Using GPAW at the PBEsol level, we computed the band gap and formation energy of 6 crystals of space group Pmm2 that contain iodine. The table collects these results.

\begin{tabular}{lrr}
\hline
crystal & band gap (eV) & formation energy (eV/atom) \\
\hline
ZnPbAsI & 0.0 & -0.15 \\
SrZnAsI & 0.9 & -0.72 \\
CaMgAsI & 1.0 & -0.91 \\
BaZnAsI & 0.0 & -0.77 \\
CaZnAsI & 1.0 & -0.72 \\
Cs2Pb2IBr2Cl3 & 1.5 & -1.43 \\
\hline
\end{tabular}

Compare the formation energy with the band gap: where the first is higher, the second is usually smaller. SrZnAsI and BaZnAsI go against this. The formation energy is higher for SrZnAsI (-0.72 eV/atom) than for BaZnAsI (-0.77 eV/atom), whereas the band gap of SrZnAsI, 0.9 eV, is larger than that of BaZnAsI, 0.0 eV. In the series CaZnAsI 1.0 eV, SrZnAsI 0.9 eV, BaZnAsI 0.0 eV, one element moves down its group of the periodic table, and the band gap falls at each step. Whether all of these crystals can be made is not something these calculations can show, and some of them exist only on paper.